The minimum direct gaps given here for 6 crystals that contain barium are calculated values (PBEsol+SOC, VASP 6.6.1). Prior to these calculations, the crystal structures were relaxed with PBEsol. The column of mean atomic masses follows from the formulas and requires no calculation of the crystals.

\begin{tabular}{lrr}
\hline
crystal & mean atomic mass (u) & minimum direct gap (eV) \\
\hline
BaTiO3 (R3m) & 47 & 2.5 \\
BaMg2P2 (P-3m1) & 50 & 1.7 \\
BaAlGeH (P3m1) & 59 & 1.1 \\
BaGaGeH (P3m1) & 70 & 0.2 \\
BaCd2P2 (P-3m1) & 85 & 0.8 \\
BaHgO2 (R-3m) & 92 & 2.7 \\
\hline
\end{tabular}

The largest minimum direct gap in the table is found for BaHgO2, with 2.7 eV. The smallest minimum direct gap is that of BaGaGeH, with 0.2 eV. The mean atomic mass and the minimum direct gap show no systematic relation here.